# Table of band gaps for crystals that contain aluminium

Calculated data: band gaps of 9 crystals that contain aluminium. Method: r2SCAN. Program: VASP 6.6.1. Before these calculations, all structures had been relaxed with PBE+D3(BJ). The mean atomic mass is given for reference. It follows directly from the formula.

```
crystal     structure  band gap (eV)  mean atomic mass (u)
Al2CO           P-4m2           1.47                 20.49
AlBPN           P-6m2           0.28                 20.69
AlPN2           P-6m2           0.00                 21.49
Al2AsNO8         P222           3.38                 22.57
Al2PN           P-6m2           0.00                 24.74
Al3Ga3P2N4       Amm2           0.00                 34.01
AlB5As6          Amm2           0.56                 44.21
Al2TeSe           R3m           1.12                 65.13
LiAlI4         I4_1md           1.62                 90.25
```

Mean atomic mass says little about band gap in this set. No clear pattern shows. The mean band gap is 0.07 eV over the 4 crystals that contain phosphorus. Over the others it is 1.63 eV.